For 6 crystals that contain potassium, the minimum direct gaps were calculated with RPBE using PySCF 2.15.1. The values are given below. Geometries were taken from a previous relaxation with PBEsol. No calculation is needed for the mean atomic mass, which is fixed by the formula of each crystal.

| crystal | structure | mean atomic mass (u) | minimum direct gap (eV) |
|---|---|---|---|
| CsK3Se6 | Cm | 72 | 1.0 |
| K2Pt | antifluorite | 91 | 1.6 |
| KBiS2 | R-3m | 78 | 1.8 |
| K2Te | antifluorite | 69 | 2.5 |
| K2Se | antifluorite | 52 | 2.7 |
| K2S | antifluorite | 37 | 3.0 |

The largest minimum direct gap in the table is found for K2S (3.0 eV), and the smallest minimum direct gap for CsK3Se6 (1.0 eV). A larger minimum direct gap mostly goes together with a lower mean atomic mass in this table. Exceptions exist, such as K2Pt compared with CsK3Se6. The minimum direct gap of K2Pt (1.6 eV) is larger than that of CsK3Se6 (1.0 eV), but its mean atomic mass (91 u) is higher than 72 u. The series K2S 3.0 eV, K2Se 2.7 eV, K2Te 2.5 eV differs only in one element, taken from successive rows of the same group. The minimum direct gap falls steadily along it.